**The band gaps of crystals of space group P-1 as calculated**

Calculations with PBE+D3(BJ) in Quantum ESPRESSO supply the band gaps of 16 crystals of space group P-1, and the table collects the results. The mean atomic mass given in the table is not a result of the calculations but follows directly from the chemical formula.

<table>
<tr><th>crystal</th><th>mean atomic mass (u)</th><th>band gap (eV)</th></tr>
<tr><td>InSbTe3</td><td>123.9</td><td>0.00</td></tr>
<tr><td>CuSe2C2N2</td><td>39.1</td><td>0.00</td></tr>
<tr><td>CuC2S2N2</td><td>25.7</td><td>0.00</td></tr>
<tr><td>HgSbS3</td><td>83.7</td><td>0.77</td></tr>
<tr><td>As2S3</td><td>49.2</td><td>1.52</td></tr>
<tr><td>P2S3</td><td>31.6</td><td>1.69</td></tr>
<tr><td>BiPF10</td><td>35.8</td><td>1.78</td></tr>
<tr><td>IO3</td><td>43.7</td><td>1.81</td></tr>
<tr><td>AlInAg2Cl8</td><td>53.4</td><td>1.89</td></tr>
<tr><td>MgZnBr3Cl</td><td>60.8</td><td>3.43</td></tr>
<tr><td>RbBH8O7</td><td>12.7</td><td>3.92</td></tr>
<tr><td>KBH8O7</td><td>10.0</td><td>3.97</td></tr>
<tr><td>NaBH8O7</td><td>9.1</td><td>4.03</td></tr>
<tr><td>LiBH8O7</td><td>8.1</td><td>4.07</td></tr>
<tr><td>NaH4C3N3O4</td><td>11.3</td><td>4.59</td></tr>
<tr><td>LiH4C3N3O4</td><td>10.2</td><td>4.66</td></tr>
</table>

A clear group trend appears in LiBH8O7 4.07 eV, NaBH8O7 4.03 eV, KBH8O7 3.97 eV, RbBH8O7 3.92 eV: as one element is exchanged for its heavier neighbour in the same group, the band gap drops at every step. As a tendency, the crystals whose mean atomic mass is higher show a smaller band gap, even if a few do not fit. MgZnBr3Cl and CuC2S2N2 run against this tendency. MgZnBr3Cl has the higher mean atomic mass (60.8 u against 25.7 u), while its band gap of 3.43 eV is larger than the 0.00 eV of CuC2S2N2. Grouping the table in two, the 6 crystals that contain hydrogen reach a mean band gap of 4.21 eV, and the other crystals one of 1.29 eV.

It should be kept in mind that such calculations say nothing about whether every one of these crystals can be made. Some of them are known only on paper.